Calculated density of states near the Fermi level, work function and mean nearest-neighbour distance of films with (101) faces

We report the density of states near the Fermi level, work function and mean nearest-neighbour distance of 11 films with (101) faces, calculated at the r2SCAN level with the unnamed code.

```
crystal         crystal structure                     film  DOS within 0.2 eV of the Fermi level (states/eV per atom)  work function (eV)  mean nearest-neighbour distance (Å)
NiRuSi4(101)               P4/mmm                    6.4 Å                                                      0.375                 5.1                                2.303
TiAu4(101)                   I4/m                   10.1 Å                                                      0.577                 5.1                                2.736
TiSb2(101)                      –  11 Å, Sb at the surface                                                      0.555                 4.4                                2.806
TiCu(101)                  P4/nmm                   16.6 Å                                                      0.713                 4.4                                2.561
Ti5Sn2Sb8(101)                  –  11 Å, Sn at the surface                                                      0.565                 4.1                                2.788
V8Au(101)                  I4/mmm                   11.6 Å                                                      1.167                 3.7                                2.460
Zr2Rh(101)                 I4/mcm                   10.5 Å                                                      1.205                 3.7                                2.678
Sc3AlCu2(101)              P4/mmm                    9.2 Å                                                      1.021                 3.6                                2.743
Th4CuAu(101)                    –   9 Å, Au at the surface                                                      1.201                 3.3                                2.969
Th4AlIn(101)                    –   9 Å, In at the surface                                                      1.069                 3.3                                3.094
Ti2Pd(101)                 I4/mmm                   14.7 Å                                                      0.858                 3.2                                2.683
```

The density of states near the Fermi level and the work function broadly move in opposite directions: where the former is higher, the latter is usually smaller. Comparing Zr2Rh(101) with Ti2Pd(101) illustrates a departure from the trend. With a density of states near the Fermi level of 1.205 states/eV per atom against 0.858 states/eV per atom, Zr2Rh(101) might be expected to follow the pattern, yet its work function of 3.7 eV is larger than the 3.2 eV found for Ti2Pd(101).